The density and lattice parameter c shown here for 6 crystals of space group Cmmm were not measured but calculated, with vdW-DF2 as implemented in SIESTA 5.4.2.

| crystal | density (g/cm³) | c (Å) |
|---|---|---|
| TiVO4 | 4.1 | 2.96 |
| VWO4 | 7.2 | 2.97 |
| NbVO4 | 4.9 | 3.09 |
| TaVO4 | 6.9 | 3.10 |
| Li4BrCl3 | 2.4 | 3.77 |
| Ta2O5 | 7.2 | 3.93 |

Within this set of crystals, the density and the lattice parameter c showed no clear connection. The lattice parameter c ranged from 2.96 Å for TiVO4 to 3.93 Å for Ta2O5.